Calculated maximum atomic spin moment and density of states near the Fermi level of films that contain silver

Below are 11 films that contain silver with their maximum atomic spin moment and density of states near the Fermi level. Each value was computed in the unnamed plane-wave code at the r2SCAN level.

| crystal | crystal structure | film | max. spin moment of an atom (μB) | DOS within 0.2 eV of the Fermi level (states/eV per atom) |
|---|---|---|---|---|
| Fe2Ag3(001) | – | 10 Å, Fe at the surface | 3.31 | 0.83 |
| TiAlAg2(110) | P4/mmm | 8.4 Å | 1.51 | 0.61 |
| Ti2Ag3(001) | – | 10 Å, Ti at the surface | 1.51 | 0.59 |
| Fe3Co5Ag2(110) | – | 10 Å, Ag at the surface | 3.03 | 0.54 |
| AlCoAgIr(110) | – | 8 Å, Ag at the surface | 1.97 | 0.45 |
| Zn2AgRu(100) | – | 7 Å, Ag at the surface | 1.27 | 0.41 |
| Al2CoAg(110) | P4/mmm | 8.1 Å | 1.29 | 0.37 |
| NaCr2Ag3O4(10-10) | – | 10 Å, Na at the surface | 2.53 | 0.28 |
| CrAg2O2(10-10) | P-3m1 | 10.1 Å | 2.52 | 0.25 |
| Cr2Ag3AuO4(10-10) | – | 10 Å, Au at the surface | 2.51 | 0.24 |
| Cr2CuAg3O4(10-10) | – | 10 Å, Cu at the surface | 2.51 | 0.24 |

The maximum atomic spin moment spans from 1.27 μB for Zn2AgRu(100) to 3.31 μB for Fe2Ag3(001). No clear trend links the maximum atomic spin moment to the density of states near the Fermi level here.